VASP calculations at the PBE+D3(BJ) level supplied the ionisation energy, electron affinity and minimum direct gap of the 8 sheets that contain fluorine collected here.

| crystal | form | ionisation energy (eV) | electron affinity (eV) | minimum direct gap (eV) |
|---|---|---|---|---|
| TiSnF8 | single layer | 10.709 | 6.809 | 3.9 |
| CdF2 | turned 180°, F over F | 8.846 | 5.228 | 3.6 |
| AlOF | single layer | 7.960 | 2.235 | 5.7 |
| CuAuO4F2 | single layer | 7.002 | 5.986 | 1.1 |
| AgSO3F | 2 layers | 6.763 | 4.586 | 2.2 |
| BiSbN2F2 | single layer | 6.403 | 4.581 | 2.0 |
| BiAsN2F2 | 2 layers | 6.048 | 3.766 | 2.3 |
| BaSnF4 | single layer | 5.557 | 1.400 | 4.5 |

Where the electron affinity is larger, the ionisation energy is usually higher too. One pair that goes against it is AgSO3F and AlOF. Although AgSO3F has the larger electron affinity, 4.586 eV compared with 2.235 eV, its ionisation energy of 6.763 eV is lower than the 7.960 eV of AlOF. Of all the crystals listed, TiSnF8 has the highest ionisation energy (10.709 eV) and BaSnF4 the lowest ionisation energy (5.557 eV).